# Maximum atomic spin moment and gap between filled and empty levels calculated for point defects in crystals that contain oxygen

The table below gives the maximum atomic spin moment and gap between filled and empty levels for 15 point defects in crystals that contain oxygen. All values were obtained from r2SCAN+D3(BJ)-ATM calculations carried out in the unnamed code. All calculations were performed on structures that had previously been relaxed with r2SCAN.

```
crystal	crystal structure	defect	max. spin moment of an atom (μB)	gap between filled and empty levels (eV)
Li2PNO2	Cmc2_1	N vacancy, cell of 47 atoms	0.081	1.14
TaNbO5	P1	Ti-doped, cell of 42 atoms	0.099	0.00
YAlO3	R32	Y interstitial, cell of 41 atoms	0.132	0.61
Ti2ZnCdO6	R3	Zn vacancy, cell of 39 atoms	0.139	0.00
InGaZnO4	R3m	Na-doped, cell of 49 atoms	0.182	0.00
Ta3NbN4O4	Cm	Ta interstitial, cell of 37 atoms	0.197	0.26
TiO2	P3_121	F-doped, cell of 27 atoms	0.210	0.09
Na2CO3	C2/m	12.5% B	0.245	0.33
CaTiGeO5	C2/c	In-doped, cell of 32 atoms	0.283	0.00
Sr2ZnMoO6	I4/m	Sr vacancy, cell of 29 atoms	0.378	0.00
Al3GaO6	Cm	Al vacancy (site 1 of 3), cell of 29 atoms	0.639	0.44
ZrO2	Pca2_1	N-doped, cell of 24 atoms	0.649	1.66
SiGe3O8	P2/m	Ge vacancy (site 2 of 2), cell of 47 atoms	0.661	0.23
BaSrZrTiO6	F-43m	Zr-on-Ba antisite, cell of 40 atoms	0.898	0.00
Ba2CaMoO6	I4/m	Mo interstitial, cell of 31 atoms	0.940	0.00
```

Within this set, the maximum atomic spin moment and the gap between filled and empty levels show no clear relation to each other.